Computed mean nearest-neighbour distance and formation energy for a set of crystals that contain tungsten

Using MACE 0.3.16 at the MACE-MPA-0 level, we have calculated the mean nearest-neighbour distance and formation energy of 10 crystals that contain tungsten. The results are collected in the table below.

| crystal | mean nearest-neighbour distance (Å) | formation energy (eV/atom) |
|---|---|---|
| WP (Pnma) | 2.50 | -0.4197 |
| W3Si (P4_2/nbc) | 2.51 | -0.0602 |
| Ga4Fe2WMoGe4 (I-42m) | 2.48 | -0.0137 |
| NbWCN (Pmm2) | 2.21 | -0.4056 |
| TiNiWMo (F-43m) | 2.67 | -0.0708 |
| W4MoC5 (Cm) | 2.19 | -0.1139 |
| W3Mo (Pm-3n) | 2.60 | 0.1597 |
| CrW2MoC4 (Pmm2) | 2.14 | -0.0231 |
| Ta2WC3 (Immm) | 2.21 | -0.3656 |
| Hf4W2BN (P-3m1) | 2.45 | -0.3469 |

The data provide no clear evidence of a correlation between the formation energy and the mean nearest-neighbour distance. The formation energy is highest for W3Mo, at 0.1597 eV/atom, and lowest for WP, at -0.4197 eV/atom.